The table lists the band gap, shear modulus and effective electron mass of 6 crystals of space group R3m that contain nitrogen, calculated with PBE in Quantum ESPRESSO. The mean atomic mass is not a computed result. It follows from the chemical formula.

```json
[
  {"crystal": "B2PN", "band gap (eV)": 0.3, "shear modulus (GPa)": 182.53, "electron mass (mₑ)": 0.4, "mean atomic mass (u)": 17},
  {"crystal": "Sc2AlGaN4", "band gap (eV)": 0.8, "shear modulus (GPa)": 127.64, "electron mass (mₑ)": 0.4, "mean atomic mass (u)": 30},
  {"crystal": "ZnSiN2", "band gap (eV)": 0.6, "shear modulus (GPa)": 90.10, "electron mass (mₑ)": 0.2, "mean atomic mass (u)": 30},
  {"crystal": "Li7AgAuN3", "band gap (eV)": 0.4, "shear modulus (GPa)": 37.51, "electron mass (mₑ)": 0.2, "mean atomic mass (u)": 33},
  {"crystal": "Y2ScAlN4", "band gap (eV)": 0.3, "shear modulus (GPa)": 101.76, "electron mass (mₑ)": 0.3, "mean atomic mass (u)": 38},
  {"crystal": "ScInN2", "band gap (eV)": 1.2, "shear modulus (GPa)": 46.75, "electron mass (mₑ)": 0.2, "mean atomic mass (u)": 47}
]
```

No crystal in the table exceeds the shear modulus of B2PN, which is 182.53 GPa. None falls below that of Li7AgAuN3, which is 37.51 GPa. Where the effective electron mass is larger, the shear modulus is mostly higher too.